# Electron affinity and mean nearest-neighbour distance of films with (010) faces that contain fluorine from calculation

In the following table you will find 7 films with (010) faces that contain fluorine together with their electron affinity and mean nearest-neighbour distance. All of these numbers were calculated with PBE in GPAW.

```
crystal        crystal structure    film  electron affinity (eV)  mean nearest-neighbour distance (Å)
CoNiF4(010)                 Cmmm  13.3 Å                   5.913                               2.0134
Al4As3F3(010)                 Cm   7.9 Å                   3.806                               2.0646
CaMgF4(010)                 Cmmm   3.6 Å                   3.046                               2.0966
YF3(010)                    Pnma   3.5 Å                   2.320                               2.1980
SrMgF4(010)               Cmc2_1  22.1 Å                   1.595                               2.0718
CaF2(010)                   Pnma   7.3 Å                   1.410                               2.2678
BaF2(010)                   Pnma   4.1 Å                   1.319                               2.5706
```

The largest mean nearest-neighbour distance in the table belongs to BaF2(010), at 2.5706 Å, and the smallest to CoNiF4(010), at 2.0134 Å. Crystals with a larger electron affinity mostly have a smaller mean nearest-neighbour distance. CaMgF4(010) and SrMgF4(010) go against this: with 3.046 eV against 1.595 eV, CaMgF4(010) has the larger electron affinity, while its mean nearest-neighbour distance (2.0966 Å) is larger than that of SrMgF4(010) (2.0718 Å).